The following table contains the Young's modulus, Debye temperature and volume per atom of 9 crystals that contain magnesium. These values were obtained by calculation with PET-OMAD-S+D3(BJ), run in UPET 0.3.1.

| crystal | Young's modulus (GPa) | elastic Debye temperature (K) | volume per atom (Å³) |
|---|---|---|---|
| MgGeN2 (I-42d) | 196.76 | 605.09 | 11.543 |
| MgZnSi2S6 (P1) | 45.02 | 304.65 | 20.140 |
| MgZn2SeS2 (I-4m2) | 66.33 | 303.36 | 20.706 |
| MgZnSe2 (P6_3mc) | 49.04 | 237.64 | 23.423 |
| Mg3Cd5S8 (Pm) | 42.77 | 231.96 | 23.203 |
| Mg3Bi2S2Cl8 (C2/m) | 37.92 | 220.90 | 23.002 |
| MgZn5Te6 (Pmm2) | 54.01 | 210.90 | 27.768 |
| Mg5Te3Se2 (I-4m2) | 29.70 | 184.29 | 29.168 |
| MgZn3Cd4Te8 (I-4m2) | 43.52 | 179.53 | 30.491 |

On the whole, where the volume per atom was larger, the Debye temperature was lower. One exception was MgZnSe2, whose volume per atom of 23.423 Å³ was larger than the 23.002 Å³ of Mg3Bi2S2Cl8, while its Debye temperature, 237.64 K, was higher than that of Mg3Bi2S2Cl8, 220.90 K. The 3 crystals that contain tellurium had a mean volume per atom of 29.142 Å³, compared with 20.336 Å³ for the others.